Listed below are 15 crystals of space group Cm that contain tellurium with their lattice parameter b and density of states near the Fermi level, as calculated with PBE+D3(BJ) in GPAW.

```
crystal       b (Å)  DOS within 0.2 eV of the Fermi level (states/eV per atom)
ZrMoTe2Se2   3.2129                                                       0.53
Ta3TeS5      3.3269                                                       0.34
ReMoTe4      3.3914                                                       0.44
Ta2NbTe4Se2  3.5236                                                       0.34
NbWTe4       3.5774                                                       0.52
TaWTe4       3.5794                                                       0.51
Ta2NbTe6     3.5902                                                       0.38
Hf3Te2Se3S   3.7154                                                       0.17
HfSnTeSe3    3.7420                                                       0.28
PtIrTe2S2    3.7706                                                       0.28
ZrHfTe2Se2   3.7916                                                       0.21
ZrHf2Te3Se3  3.7955                                                       0.22
Ga2TeSe      3.9496                                                       0.02
AlInTe3      4.1010                                                       0.28
In2Sb2Te5Se  4.3086                                                       0.25
```

The table showed a tendency for crystals of larger lattice parameter b to have a lower density of states near the Fermi level. The tendency did not hold for AlInTe3 and Hf3Te2Se3S. With a larger lattice parameter b (4.1010 Å against 3.7154 Å), AlInTe3 nevertheless had the higher density of states near the Fermi level of the two (0.28 states/eV per atom against 0.17 states/eV per atom). ZrMoTe2Se2 showed the highest density of states near the Fermi level in the table (0.53 states/eV per atom), while the lowest density of states near the Fermi level, 0.02 states/eV per atom, was found for Ga2TeSe. Averaged over the 8 crystals that contain selenium, the density of states near the Fermi level was 0.25 states/eV per atom, and over the rest 0.39 states/eV per atom.